We calculated the estimated Vickers hardness, Poisson's ratio and volume per atom of 13 crystals of space group P3m1 at the MACE-MPA-0 level with MACE. The values are listed in the table below.

| crystal | estimated Vickers hardness (GPa) | Poisson's ratio | volume per atom (Å³) |
|---|---|---|---|
| In8Sb3As3P2 | 3.0 | 0.321 | 31.20 |
| In6As5P | 3.3 | 0.326 | 29.18 |
| GaIn5As5P | 3.4 | 0.319 | 28.31 |
| Ge3Sn2C | 3.5 | 0.336 | 22.68 |
| AlIn2As3 | 3.5 | 0.320 | 27.40 |
| AlGa2Sb3 | 3.9 | 0.284 | 29.78 |
| AlGa2SbAs2 | 4.1 | 0.291 | 25.76 |
| Al2InAs3 | 4.2 | 0.320 | 25.20 |
| Al6As3P2N | 4.2 | 0.354 | 20.33 |
| Ge5Sn2C | 4.7 | 0.291 | 23.34 |
| Ga2PN | 5.5 | 0.273 | 16.10 |
| Si11Sn | 6.5 | 0.272 | 21.65 |
| Al2GaN3 | 16.4 | 0.252 | 10.99 |

Across the table, the Poisson's ratio is highest for Al6As3P2N (0.354) and lowest for Al2GaN3 (0.252). There is a general tendency for the estimated Vickers hardness to decrease as the Poisson's ratio increases.

The trend does not hold for Al6As3P2N and GaIn5As5P. The Poisson's ratio is higher for Al6As3P2N (0.354) than for GaIn5As5P (0.319), but the estimated Vickers hardness of Al6As3P2N, 4.2 GPa, is higher than the 3.4 GPa of GaIn5As5P. Of the crystals listed, 7 contain arsenic. Their Poisson's ratio averages 0.322, whereas the remaining crystals average 0.285.